The minimum optical phonon frequency and mean nearest-neighbour distance of crystals of two elements from calculation

Table 1 lists the minimum optical phonon frequency and mean nearest-neighbour distance of 9 crystals of two elements. I calculated all values with Tersoff in LAMMPS 22 Jul 2025.

| crystal | min. optical phonon at Γ (cm⁻¹) | mean nearest-neighbour distance (Å) |
|---|---|---|
| Si3Ge (C2/m) | 142.55 | 2.36 |
| SiO2 (P4_12_12) | 10.99 | 1.64 |
| Si7Ge (Cmm2) | 128.96 | 2.35 |
| SiO2 (Imma) | -194.58 | 1.64 |
| SiO2 (P6_222) | -115.96 | 1.64 |
| Si7Ge (Cm) | 143.00 | 2.36 |
| Si7Ge (Pm) | 136.62 | 2.36 |
| Si7Ge (Amm2) | 136.78 | 2.36 |
| SiO2 (P6_322) | -186.80 | 1.64 |

The calculated minimum optical phonon frequency is lowest for SiO2 (Imma), with -194.58 cm⁻¹, and highest for Si7Ge (Cm), with 143.00 cm⁻¹. On the whole, the mean nearest-neighbour distance rises with the minimum optical phonon frequency: where the minimum optical phonon frequency is higher, the mean nearest-neighbour distance is mostly larger too.

In the phonon table, I list imaginary frequencies as negative numbers. Any negative entry therefore indicates that the structure is not stable in this form.